# The calculated density of states near the Fermi level and work function of a set of films that contain tantalum

For each of 12 films that contain tantalum, the table gives the density of states near the Fermi level and work function, computed with PBE using the GPAW 26.7.0 code. The crystal structures had already been relaxed with PBEsol before these calculations were made.

| crystal | crystal structure | film | DOS within 0.2 eV of the Fermi level (states/eV per atom) | work function (eV) |
|---|---|---|---|---|
| Zr2Ta3(0001) | R-3m | 4.9 Å | 1.91 | 3.1 |
| ZrTa2N3(10-10) | – | 8 Å, Zr at the surface | 0.40 | 3.4 |
| Ta3Al2Si(110) | – | 12 Å, Si at the surface | 0.56 | 3.7 |
| Ta2Si(100) | I4/mcm | 9.2 Å | 0.87 | 3.8 |
| TaNbCN(11-20) | R3m | 9.4 Å | 0.46 | 3.9 |
| Ta3Al2In(110) | – | 12 Å, In at the surface | 0.52 | 4.0 |
| Ta3Al2Co(110) | – | 12 Å, Co at the surface | 1.05 | 4.1 |
| TaSiGe(0001) | P3_212 | 8.9 Å | 0.70 | 4.3 |
| TaWSi2Ge2(010) | Amm2 | 4.6 Å | 0.85 | 4.5 |
| TaCu(10-10) | R-3m | 6.4 Å | 0.95 | 4.6 |
| TaCu4Ag2Sn(100) | – | 9 Å, Ta at the surface | 0.66 | 4.7 |
| TaC(10-10) | P6_3mc | 14.7 Å | 0.36 | 4.7 |

There is no obvious pattern linking the density of states near the Fermi level to the work function in this set.